## Crystals of the Cu3Au type: Fermi velocities

The 6 crystals of the Cu3Au type in the table below are compared by their Fermi velocities, which were computed with FLEUR at the PBEsol+SOC level. Before these calculations, the structures of the crystals had been relaxed with a different method, PBEsol. The mean atomic mass is included for comparison, and it is obtained from the chemical formula rather than from the calculations.

| crystal | mean Fermi velocity (×10⁵ m/s) | mean atomic mass (u) |
|---|---|---|
| ScGa3 | 6.810 | 63.53 |
| RhRu3 | 6.255 | 101.53 |
| Pd3Pb | 1.975 | 131.62 |
| ZnAu3 | 9.322 | 164.07 |
| Pt3Pb | 2.462 | 198.11 |
| Au3Pb | 7.980 | 199.53 |

Knowing the Fermi velocity of a crystal in this table does not give a clear indication of its mean atomic mass.